## Table of work function and density of states near the Fermi level for films with (110) faces

All values of work function and density of states near the Fermi level in this table come from LDA calculations performed with CP2K on 13 films with (110) faces. For every crystal, the structure entering these calculations had first been relaxed with PBE.

| crystal | crystal structure | film | work function (eV) | DOS within 0.2 eV of the Fermi level (states/eV per atom) |
|---|---|---|---|---|
| CrS2(110) | I-42d | 5.4 Å | 5.722 | 0.627 |
| NiSi2(110) | fluorite | 5.8 Å | 5.124 | 0.456 |
| ZnCu(110) | – | 8 Å, Cu at the surface | 4.864 | 0.366 |
| TiMoSi2Ge2(110) | F222 | 4.2 Å | 4.840 | 0.542 |
| Fe3Si(110) | Fm-3m | 4.0 Å | 4.632 | 1.063 |
| TiCu(110) | P4/nmm | 8.8 Å | 4.545 | 0.860 |
| Al2Cu(110) | Immm | 4.5 Å | 4.471 | 0.544 |
| YAlSi(110) | Cmcm | 14.9 Å | 4.215 | 0.463 |
| ZrTiSi4(110) | F222 | 6.4 Å | 4.212 | 0.543 |
| TiAl(110) | P4/mmm | 10.0 Å | 4.129 | 0.910 |
| TiSiGe(110) | F222 | 8.5 Å | 4.117 | 0.579 |
| MgCd(110) | Pmma | 6.9 Å | 3.972 | 0.413 |
| Mn2CoSi(110) | F-43m | 4.0 Å | 3.958 | 0.778 |

No clear relation between the work function and the density of states near the Fermi level is apparent in this table.